We start with a table of 6 crystals that contain silicon. Its columns show the estimated Vickers hardness and density, each calculated with UPET at the PET-MAD-S 1.6 level.

```json
[
  {"crystal": "Si5C7 (C2)", "estimated Vickers hardness (GPa)": 29, "density (g/cm³)": 3.22},
  {"crystal": "Si7GeSn2 (Imm2)", "estimated Vickers hardness (GPa)": 6, "density (g/cm³)": 3.65},
  {"crystal": "Si6Ge7Sn (R3m)", "estimated Vickers hardness (GPa)": 6, "density (g/cm³)": 4.22},
  {"crystal": "SiSn (P-3m1)", "estimated Vickers hardness (GPa)": 4, "density (g/cm³)": 4.52},
  {"crystal": "Si2Ge3SnN8 (P1)", "estimated Vickers hardness (GPa)": 16, "density (g/cm³)": 5.32},
  {"crystal": "SiSn3C4 (P-43m)", "estimated Vickers hardness (GPa)": 16, "density (g/cm³)": 6.20}
]
```

Of the crystals in the table, SiSn3C4 has the highest density, at 6.20 g/cm³, and Si5C7 has the lowest, at 3.22 g/cm³. There is no clear link between the density and the estimated Vickers hardness among these crystals.